Crystals that contain nitrogen, with calculated elastic constant C11, elastic constant C44 and minimum optical phonon frequency

Listed below are 12 crystals that contain nitrogen with their elastic constant C11, elastic constant C44 and minimum optical phonon frequency, as calculated with PET-OMAD-S in UPET.

| crystal | C11 (GPa) | C44 (GPa) | min. optical phonon at Γ (cm⁻¹) |
|---|---|---|---|
| Zr3HfAlN3 (P-6m2) | 318.7 | 126 | 41.6 |
| Zr2NbCN2 (P3m1) | 424.3 | 184 | 137.1 |
| Hf3Sn3N8 (P-6) | 125.4 | 16 | -219.1 |
| ZrNb2MoN4 (P-3m1) | 454.4 | 180 | 116.1 |
| ZrCu2N2 (P-3m1) | 365.1 | 86 | 107.4 |
| YAl2GaN4 (P-42m) | 208.2 | 54 | 146.3 |
| LiPN2 (I-42d) | 257.6 | 148 | 302.7 |
| Hf2VN3 (P-3m1) | 402.6 | 190 | 107.0 |
| ZrTiCN (P4/mmm) | 462.4 | 128 | 240.5 |
| Sc3GaIn4N8 (P3m1) | 219.9 | 47 | 40.2 |
| Hf2Ta2CN3 (P-6m2) | 447.2 | 187 | 82.9 |
| NaSbN2 (R-3m) | 296.5 | 41 | 135.7 |

Hf2VN3 showed the highest elastic constant C44 in the table (190 GPa), while the lowest elastic constant C44, 16 GPa, was found for Hf3Sn3N8. The table showed a tendency for crystals of higher elastic constant C44 to have a higher elastic constant C11. An exception was Hf2VN3: its elastic constant C44 of 190 GPa was higher than the 128 GPa of ZrTiCN, yet its elastic constant C11, 402.6 GPa, was lower than that of ZrTiCN, 462.4 GPa. LiPN2 and ZrCu2N2 likewise did not follow the tendency: with 148 GPa against 86 GPa, LiPN2 had the higher elastic constant C44, while its elastic constant C11 was lower, at 257.6 GPa against 365.1 GPa for ZrCu2N2. The elastic constant C44 was almost equal for Zr3HfAlN3 (126 GPa) and ZrTiCN (128 GPa), whereas the elastic constant C11 was distinctly different (318.7 GPa and 462.4 GPa).

The phonon frequencies in the table were recorded with imaginary values shown as negative ones. Any such value indicated that the structure was unstable in this form. The calculations did not settle whether each of these crystals can be made. Some of them exist only on paper.